### Crystals of space group Cmcm and their maximum atomic spin moment and volume per atom

This page gathers maximum atomic spin moment and volume per atom for 14 crystals of space group Cmcm. None of these numbers are measured. They come from PBE+U calculations run in VASP 6.6.1.

| crystal | max. spin moment of an atom (μB) | volume per atom (Å³) |
|---|---|---|
| EuInClO2 | 6.7 | 21.75 |
| EuFe4Co2Ge6 | 6.7 | 14.09 |
| MnAlF5 | 4.7 | 12.62 |
| La2YMn2O7 | 4.2 | 13.77 |
| MgVFeO4 | 3.7 | 11.91 |
| La3TiCoO8 | 3.0 | 14.71 |
| VCrO4 | 2.9 | 12.29 |
| K3CrNiO4 | 2.9 | 17.39 |
| KNaCo2F6 | 2.8 | 13.21 |
| CoAuO3 | 2.7 | 12.02 |
| HfTlNiF7 | 1.9 | 14.94 |
| VCdNiO4 | 1.8 | 13.17 |
| BaCa2V2O7 | 1.0 | 12.75 |
| NaLi2VF8 | 0.0 | 13.61 |

We do not see any clear link between maximum atomic spin moment and volume per atom for these crystals. EuInClO2 comes out on top in volume per atom, at 21.75 Å³, while MgVFeO4 sits at the bottom with 11.91 Å³.